Table: minimum direct gap and effective electron mass of crystals of three elements

Calculated minimum direct gap and effective electron mass for 12 crystals of three elements are tabulated here. Method: optB88-vdW, program: CP2K. Before these runs, all structures were relaxed using PBE. Mean atomic mass comes from the formula alone, not from the calculations.

\begin{tabular}{lrrrr}
\hline
crystal & structure & minimum direct gap (eV) & electron mass (mₑ) & mean atomic mass (u) \\
\hline
TiSiC2 & P6\_3mc & 1.241 & 0.695 & 24.99 \\
ZrHfO4 & I4\_1/a & 4.433 & 0.852 & 55.62 \\
ScTaO4 & P2\_1/c & 3.731 & 1.441 & 48.32 \\
CsAu2Cl3 & Cmcm & 1.759 & 0.673 & 105.53 \\
Zr3Hf3N8 & Imm2 & 0.936 & 0.276 & 65.80 \\
Si4SnC5 & P3m1 & 2.740 & 0.421 & 29.11 \\
Li2TiO3 & C2/c & 2.477 & 1.045 & 18.29 \\
Cd4SeS3 & P3m1 & 0.628 & 0.091 & 78.10 \\
HfGe5N8 & I-4 & 1.158 & 0.208 & 46.69 \\
K3GaP2 & C2/c & 1.327 & 0.325 & 41.49 \\
Zr3Sn3N8 & Imm2 & 0.943 & 0.224 & 52.99 \\
CaClF & P4/nmm & 5.647 & 0.713 & 31.51 \\
\hline
\end{tabular}

The effective electron mass is largest for ScTaO4 and smallest for Cd4SeS3, at 1.441 mₑ and 0.091 mₑ. As a rule, though not without exceptions, a crystal with a larger minimum direct gap also has a larger effective electron mass.

The comparison between Si4SnC5 and TiSiC2 breaks the pattern. The minimum direct gap is 2.740 eV for Si4SnC5 and 1.241 eV for TiSiC2, but the effective electron mass of Si4SnC5, 0.421 mₑ, is smaller than the 0.695 mₑ found for TiSiC2. A further exception: HfGe5N8 has the larger minimum direct gap (1.158 eV against 0.936 eV), yet its effective electron mass is smaller than that of Zr3Hf3N8 (0.208 mₑ against 0.276 mₑ). The 3 crystals that contain oxygen have a mean effective electron mass of 1.113 mₑ. The others average 0.403 mₑ.